The table below gives the electron affinity, minimum direct gap and mean nearest-neighbour distance of 9 films with (110) faces. All values were calculated with LDA in VASP.

<table>
<tr><th>crystal</th><th>crystal structure</th><th>film</th><th>electron affinity (eV)</th><th>minimum direct gap (eV)</th><th>mean nearest-neighbour distance (Å)</th></tr>
<tr><td>SiO2(110)</td><td>rutile</td><td>5.9 Å</td><td>4.28</td><td>4.1</td><td>1.69</td></tr>
<tr><td>TiO2(110)</td><td>P4_2/mnm</td><td>6.4 Å</td><td>5.47</td><td>2.3</td><td>1.84</td></tr>
<tr><td>BeSe(110)</td><td>zinc blende</td><td>5.4 Å</td><td>4.62</td><td>2.1</td><td>2.15</td></tr>
<tr><td>ZnSe(110)</td><td>zinc blende</td><td>11.8 Å</td><td>4.12</td><td>1.7</td><td>2.38</td></tr>
<tr><td>GaSb(110)</td><td>zinc blende</td><td>10.8 Å</td><td>4.29</td><td>0.7</td><td>2.61</td></tr>
<tr><td>In2SbAs(110)</td><td>–</td><td>9 Å, As at the surface</td><td>4.30</td><td>0.6</td><td>2.68</td></tr>
<tr><td>Na2S(110)</td><td>antifluorite</td><td>20.3 Å</td><td>2.60</td><td>2.3</td><td>2.74</td></tr>
<tr><td>CaTe(110)</td><td>rock salt</td><td>11.1 Å</td><td>3.23</td><td>1.1</td><td>3.05</td></tr>
<tr><td>RbBr(110)</td><td>CsCl type</td><td>16.8 Å</td><td>1.72</td><td>3.7</td><td>3.42</td></tr>
</table>

Crystals with a larger mean nearest-neighbour distance mostly have a smaller electron affinity. Compare BeSe(110) with SiO2(110). The mean nearest-neighbour distance of BeSe(110) is larger (2.15 Å against 1.69 Å), while its electron affinity is larger (4.62 eV against 4.28 eV), contrary to the tendency. Another such case is In2SbAs(110) compared with ZnSe(110). The mean nearest-neighbour distance of In2SbAs(110), 2.68 Å, is larger than the 2.38 Å found for ZnSe(110), yet the electron affinity of In2SbAs(110) (4.30 eV) is larger than that of ZnSe(110) (4.12 eV). The largest mean nearest-neighbour distance in the table belongs to RbBr(110), at 3.42 Å. The smallest belongs to SiO2(110), at 1.69 Å.